Calculated band gaps of crystals of space group Amm2 that contain oxygen

For 7 crystals of space group Amm2 that contain oxygen, the band gaps were calculated with PBE0@PBE, using GPAW. The results are collected in the following table. The atomic positions and cells had been relaxed with PBEsol before the present calculations were made. No calculation was needed for the mean atomic mass, which was obtained from the formula of each crystal.

<table>
<tr><th>crystal</th><th>mean atomic mass (u)</th><th>band gap (eV)</th></tr>
<tr><td>CaZr3Pb2O9</td><td>58.1</td><td>5.1</td></tr>
<tr><td>HfSn3O8</td><td>55.2</td><td>3.8</td></tr>
<tr><td>Ba2ZrGeO6</td><td>53.5</td><td>4.6</td></tr>
<tr><td>BaSi2PbO6</td><td>49.7</td><td>4.9</td></tr>
<tr><td>BaCaZr2O6</td><td>45.6</td><td>6.0</td></tr>
<tr><td>RbNbO3</td><td>45.3</td><td>4.7</td></tr>
<tr><td>Sr2ZrGeO6</td><td>43.5</td><td>4.8</td></tr>
</table>

The values of the band gap were scattered without a clear pattern when set against the mean atomic mass. Although BaCaZr2O6 and RbNbO3 hardly differed in mean atomic mass (45.6 u against 45.3 u), they differed clearly in band gap, which was 6.0 eV for BaCaZr2O6 and 4.7 eV for RbNbO3.